# Single layers: density of states near the Fermi level and maximum atomic spin moment

Below are 8 single layers. For each one, the table gives density of states near the Fermi level and maximum atomic spin moment. The values come from optB86b-vdW calculations in VASP 6.6.1. Before these calculations, the structures had been relaxed with PBEsol.

| crystal | DOS within 0.2 eV of the Fermi level (states/eV per atom) | max. spin moment of an atom (μB) |
|---|---|---|
| CoPdBr4 | 1.4 | 2.3 |
| VClO | 0.8 | 1.8 |
| MnFeP2S6 | 0.8 | 3.9 |
| MnFeP2Se6 | 0.7 | 3.8 |
| VPtTe2Se2 | 0.6 | 0.9 |
| CrNiS2Br2 | 0.4 | 2.8 |
| MnFeP2Te6 | 0.4 | 3.8 |
| CrCoS2Br2 | 0.2 | 2.8 |

Density of states near the Fermi level does not tell us much about maximum atomic spin moment here. There is no clear pattern.